Table of crystals of space group C2/m with density of states near the Fermi level and density

I computed density of states near the Fermi level and density for 10 crystals of space group C2/m with PBE, using GPAW. The results are in the table.

```
crystal	DOS within 0.2 eV of the Fermi level (states/eV per atom)	density (g/cm³)
Ta3Se4	0.49	10.23
Ta3V2C5	0.49	11.15
S	0.29	2.86
Sr2ZrNbO6	0.24	5.51
Al2Ga	0.40	3.98
Ti4NbN5	0.43	5.98
VWSi4	0.34	7.21
Ni2WMo2	0.68	11.77
Ga2In3	0.41	6.73
W5Mo2	0.51	16.46
```

Of all entries, Ni2WMo2 has the highest density of states near the Fermi level (0.68 states/eV per atom) and Sr2ZrNbO6 the lowest (0.24 states/eV per atom). Crystals with a higher density mostly have a higher density of states near the Fermi level too. VWSi4 and Ti4NbN5 go against this. VWSi4 has the higher density (7.21 g/cm³ against 5.98 g/cm³), yet its density of states near the Fermi level is lower: 0.34 states/eV per atom against 0.43 states/eV per atom. Averaged over the 3 crystals that contain tungsten, the density of states near the Fermi level is 0.51 states/eV per atom. For the others it is 0.39 states/eV per atom.